This table gives the volume per atom, density and density of states near the Fermi level of 12 crystals of three elements. The values are results of calculations with r2SCAN in VASP 6.6.1. The mean atomic mass is not a result of the calculations. It follows directly from the formula.

```
crystal      structure  volume per atom (Å³)  density (g/cm³)  mean atomic mass (u)  DOS within 0.2 eV of the Fermi level (states/eV per atom)
CaGa2C2           P2/m                  14.7             4.61                  40.7                                                      0.298
LiInO           P4/mmm                  13.3             5.73                  45.9                                                      0.128
Nb4AsP3           Pmm2                  16.3             6.86                  67.4                                                      0.127
Ti2Nb3N5          C2/m                  10.2             7.20                  44.4                                                      0.408
Ru3SiGe4          P3m1                  17.7             7.30                  77.7                                                      0.697
SrPtGe3           I4mm                  20.6             8.07                 100.1                                                      0.319
Nb6AlSn           Pm-3                  18.0             8.11                  87.9                                                      1.352
Zr2HfN3          P-3m1                  11.9             9.38                  67.2                                                      0.300
ZrTaSi            Ima2                  17.5             9.47                 100.1                                                      0.512
HfVN2           P4/mmm                  10.3            10.39                  64.4                                                      0.345
ScHf3N4          Pm-3m                  11.4            11.56                  79.6                                                      0.249
LuPtBi    half-Heusler                  24.3            13.21                 193.0                                                      0.050
```

At the top of the range lies LuPtBi, with a volume per atom of 24.3 Å³. At the bottom lies Ti2Nb3N5, with 10.2 Å³. The mean atomic mass and the volume per atom tend to rise together. Where the mean atomic mass is higher, the volume per atom is mostly larger too. Compare HfVN2 and CaGa2C2. The mean atomic mass of HfVN2 is higher, at 64.4 u against 40.7 u. Yet its volume per atom is smaller: 10.3 Å³ against 14.7 Å³. We may divide the table into two groups. The 4 crystals that contain nitrogen have a mean volume per atom of 10.9 Å³. The others have one of 17.8 Å³.